# Crystals of two elements: Fermi velocity and density of states near the Fermi level

Calculations with r2SCAN+rVV10 in VASP gave the Fermi velocity and density of states near the Fermi level of 9 crystals of two elements, which are listed in the table. The structures used here had first been relaxed with PBEsol. No calculation was needed for the mean atomic mass, which followed from the formula.

```
crystal             mean atomic mass (u)  mean Fermi velocity (×10⁵ m/s)  DOS within 0.2 eV of the Fermi level (states/eV per atom)
IrRe3 (I4/mmm)                       188                            6.02                                                      0.689
NiSb (NiAs type)                      90                            7.23                                                      0.448
TaCo3 (Cu3Au type)                    89                            3.01                                                      0.698
CuRh (Cmmm)                           83                            3.64                                                      1.207
MoC (NiAs type)                       54                            3.68                                                      0.361
ZrN (NiAs type)                       53                            6.29                                                      0.305
AlCu (CsCl type)                      45                            9.11                                                      0.294
TiSi (Cmmm)                           38                            4.87                                                      0.524
LiO (P4_2/mmc)                        11                            4.19                                                      0.363
```

Of all entries, CuRh had the highest density of states near the Fermi level, at 1.207 states/eV per atom, and AlCu the lowest, at 0.294 states/eV per atom. In most pairs of crystals, the one with the higher Fermi velocity had the lower density of states near the Fermi level. IrRe3 and MoC did not fit this. The Fermi velocity of IrRe3 was higher (6.02 ×10⁵ m/s against 3.68 ×10⁵ m/s), but its density of states near the Fermi level, 0.689 states/eV per atom, was higher than the 0.361 states/eV per atom of MoC. A close match in Fermi velocity (3.64 ×10⁵ m/s for CuRh, 3.68 ×10⁵ m/s for MoC) did not carry over to the density of states near the Fermi level, which was 1.207 states/eV per atom and 0.361 states/eV per atom respectively.